The table lists 9 films with (100) faces with their mean nearest-neighbour distance, band gap and ionisation energy. We calculate all values with r2SCAN in the unnamed code.

| crystal | crystal structure | film | mean nearest-neighbour distance (Å) | band gap (eV) | ionisation energy (eV) |
|---|---|---|---|---|---|
| SiGeN2O(100) | P2_1 | 14.3 Å | 1.680 | 3.6 | 6.995 |
| TiWO5(100) | Pmn2_1 | 7.6 Å | 1.769 | 2.6 | 7.320 |
| TiO2(100) | C2/m | 5.8 Å | 1.835 | 3.7 | 8.264 |
| BaSrCu2O3(100) | – | 13 Å, Sr at the surface | 1.967 | 1.9 | 3.917 |
| CuSbS2(100) | Pnma | 9.0 Å | 2.338 | 0.4 | 5.103 |
| LaAgSO(100) | P4/nmm | 16.4 Å | 2.467 | 1.4 | 4.087 |
| Cd3SeS2(100) | Imm2 | 6.3 Å | 2.508 | 2.1 | 6.025 |
| LaClO(100) | P4/nmm | 8.3 Å | 2.548 | 4.7 | 6.002 |
| GaIn4Bi3As2(100) | I-4m2 | 4.6 Å | 2.699 | 0.2 | 4.375 |

The ionisation energy of TiO2(100) is 8.264 eV. This is the highest value here. The lowest value belongs to BaSrCu2O3(100), at 3.917 eV. The band gap and the ionisation energy tend to rise together. A larger band gap usually goes with a higher ionisation energy. An exception is LaClO(100) against TiWO5(100). Its band gap is larger (4.7 eV against 2.6 eV), yet its ionisation energy is lower (6.002 eV against 7.320 eV). BaSrCu2O3(100) and CuSbS2(100) give one more counterexample. Here BaSrCu2O3(100) has the larger band gap: 1.9 eV versus 0.4 eV. But the ionisation energy of BaSrCu2O3(100) is 3.917 eV, and that value is lower than the 5.103 eV of CuSbS2(100).